## Films that contain chlorine: calculated surface energy, ionisation energy and band gap

The values in the table below are the surface energy, ionisation energy and band gap of 17 films that contain chlorine, calculated with PBE using Quantum ESPRESSO.

| crystal | crystal structure | film | surface energy (J/m²) | ionisation energy (eV) | band gap (eV) |
|---|---|---|---|---|---|
| Ca2NCl(11-20) | P-3m1 | 7.2 Å | 0.78 | 2.6 | 0.864 |
| Cs6IClO2(11-20) | P-6m2 | 16.2 Å | 0.06 | 2.4 | 1.244 |
| Cu3Ag2BrCl4(11-20) | R3m | 5.9 Å | −0.06 | 5.5 | 1.349 |
| Mg2PCl(11-20) | P3m1 | 7.9 Å | 0.56 | 5.0 | 1.533 |
| Cu2ICl(010) | Pmc2_1 | 7.0 Å | −0.01 | 4.8 | 1.655 |
| LiAg3Cl4(100) | C2/m | 12.8 Å | 0.22 | 6.1 | 1.766 |
| LiYNCl(11-20) | R3m | 3.5 Å | 0.72 | 3.7 | 1.870 |
| Cs2SnCl6(111) | Fm-3m | 18.6 Å | 0.06 | 6.8 | 2.698 |
| K2HCl(11-20) | R-3m | 8.6 Å | 0.24 | 4.0 | 2.963 |
| Cs2BrCl(010) | C2/m | 12.8 Å | 0.17 | 5.3 | 3.815 |
| K2BrCl(11-20) | R-3m | 9.2 Å | 0.23 | 5.7 | 3.994 |
| K5BrCl4(11-20) | R-3m | 9.1 Å | 0.24 | 5.6 | 4.045 |
| Cs3K2Cl5(110) | P4/mmm | 8.6 Å | 0.14 | 5.3 | 4.128 |
| CsK3Cl4(11-20) | R-3m | 11.6 Å | 0.22 | 5.7 | 4.237 |
| KCl(110) | rock salt | 20.3 Å | 0.25 | 5.8 | 4.366 |
| CsClO4(001) | F-43m | 12.1 Å | 0.05 | 7.0 | 5.271 |
| LiCl(11-20) | wurtzite | 9.8 Å | 0.20 | 7.6 | 5.861 |

The band gap follows the ionisation energy fairly well, in the sense that crystals whose ionisation energy is higher mostly have a larger band gap too. LiAg3Cl4(100) and Cs3K2Cl5(110) go against the trend. With an ionisation energy of 6.1 eV, LiAg3Cl4(100) lies above Cs3K2Cl5(110) at 5.3 eV, while its band gap is smaller, at 1.766 eV against 4.128 eV. Cu3Ag2BrCl4(11-20) and K5BrCl4(11-20) have nearly the same ionisation energy, 5.5 eV and 5.6 eV, yet their band gaps differ clearly, at 1.349 eV and 4.045 eV.